**Overview of effective electron mass, effective hole mass and band gap in sheets that contain selenium**

The values below are effective electron mass, effective hole mass and band gap of 14 sheets that contain selenium, computed with GLLB-SC as implemented in GPAW. These calculations start from structures relaxed with another method, PBE+D3(BJ).

| crystal | form | electron mass (mₑ) | hole mass (mₑ) | band gap (eV) |
|---|---|---|---|---|
| GaInSe2 | 2 layers | 0.2 | 3.04 | 2.060 |
| GaSe | single layer | 0.2 | 2.80 | 3.280 |
| InSe | 3 layers | 0.2 | 1.60 | 1.570 |
| MoSe2 | 2 layers | 0.7 | 1.29 | 1.675 |
| MoTeSe | 3 layers | 0.6 | 0.78 | 0.741 |
| YInSe2S | 3 layers | 0.5 | 0.70 | 0.917 |
| InBiSe3 | 3 layers | 0.4 | 0.64 | 1.117 |
| Mo2Se3S | single layer | 0.6 | 0.63 | 2.186 |
| Sn2SeS3 | single layer | 0.4 | 0.52 | 2.002 |
| W2MoSe3S3 | single layer | 0.4 | 0.49 | 2.334 |
| W2Se3S | single layer | 0.4 | 0.45 | 2.292 |
| GeSn3Se4S4 | single layer | 0.4 | 0.38 | 1.152 |
| HfSnSe4 | single layer | 0.5 | 0.31 | 1.282 |
| HfSe2 | 3 layers | 0.4 | 0.22 | 1.056 |

No clear tendency links the effective hole mass of these crystals to their effective electron mass. The mean effective hole mass is 0.53 mₑ among the 6 crystals that contain sulfur and 1.33 mₑ among the others.